# Calculated Young's modulus and mean nearest-neighbour distance of crystals that contain vanadium

The Young's modulus and mean nearest-neighbour distance of 18 crystals that contain vanadium were calculated with PBEsol in VASP 6.6.1, and the results are collected in the following table.

```
crystal       structure  Young's modulus (GPa)  mean nearest-neighbour distance (Å)
VWSi       half-Heusler                   24.7                                 2.53
HfV           CsCl type                   70.2                                 2.82
HfVF6             Fm-3m                   95.5                                 2.00
VIn2PO8            Amm2                  115.9                                 1.70
BiVO4            I4_1/a                  131.9                                 1.84
Li7VO6               R3                  132.4                                 1.89
TaV           CsCl type                  141.0                                 2.71
NbVFe2Sb2         P-4m2                  186.3                                 2.51
V2WMo           Heusler                  195.0                                 2.64
TaVW2            P4/mmm                  225.6                                 2.72
VRh              P4/mmm                  285.3                                 2.63
V3Rh              Pm-3n                  294.0                                 2.43
VPt3         Cu3Au type                  323.6                                 2.74
HfTi2VN4           Pmm2                  391.8                                 2.11
TiV2N3           I4/mmm                  429.0                                 2.02
Ti3VC4            Pm-3m                  486.2                                 2.12
V2MoB6             R-3m                  532.9                                 1.92
TaNb2VN4           Pmm2                  578.6                                 2.16
```

The Young's modulus shows no systematic dependence on the mean nearest-neighbour distance for these crystals. Among the entries, 3 crystals contain nitrogen. Their mean Young's modulus is 466.5 GPa, against 216.0 GPa for the rest of the table.

Among these crystals, TaNb2VN4 has the highest Young's modulus (578.6 GPa) and VWSi the lowest Young's modulus (24.7 GPa). HfVF6 and TiV2N3 have nearly the same mean nearest-neighbour distance (2.00 Å and 2.02 Å) but clearly different Young's moduli (95.5 GPa and 429.0 GPa).